Calculations with LDA in GPAW give the density, volume per atom and net spin moment per atom of the 11 crystals that contain cobalt shown in the table. The column for mean atomic mass reflects the formula alone, not the calculations.

\begin{tabular}{lrrrrr}
\hline
crystal & structure & density (g/cm³) & mean atomic mass (u) & volume per atom (Å³) & net moment per atom (μB) \\
\hline
TaAlCo6 & P4/mmm & 10.73 & 70.19 & 10.9 & 0.20 \\
Co4CuAg3 & P-6m2 & 10.25 & 77.86 & 12.6 & 0.81 \\
MnZn3Be3Co & P-4m2 & 6.85 & 42.13 & 10.2 & 0.20 \\
MgCoO2 & Pmmm & 5.44 & 28.81 & 8.8 & 0.00 \\
MnFeCo3Pd3 & Pmmm & 10.55 & 75.86 & 11.9 & 1.27 \\
CoPt & P4/mmm & 16.77 & 127.01 & 12.6 & 1.04 \\
CoRh & Fd-3m & 11.23 & 80.92 & 12.0 & 1.01 \\
AlCoPt & half-Heusler & 10.08 & 93.67 & 15.4 & 0.56 \\
BaSr2Co3O6 & C2 & 5.66 & 48.78 & 14.3 & 0.74 \\
CoIr & P4/mmm & 17.58 & 125.58 & 11.9 & 0.32 \\
Al2CoO4 & spinel & 4.55 & 25.27 & 9.2 & 0.00 \\
\hline
\end{tabular}

The volume per atom broadly follows the net spin moment per atom: crystals whose net spin moment per atom is larger mostly have a larger volume per atom. The tendency does not hold for MnFeCo3Pd3 and AlCoPt: the net spin moment per atom of MnFeCo3Pd3 is larger (1.27 μB against 0.56 μB), while its volume per atom is smaller (11.9 Å³ against 15.4 Å³). For the 3 crystals that contain oxygen, the mean net spin moment per atom is 0.25 μB, against 0.68 μB for the others.

Densities from LDA are usually slightly too high, because the volumes it gives are slightly smaller than measured.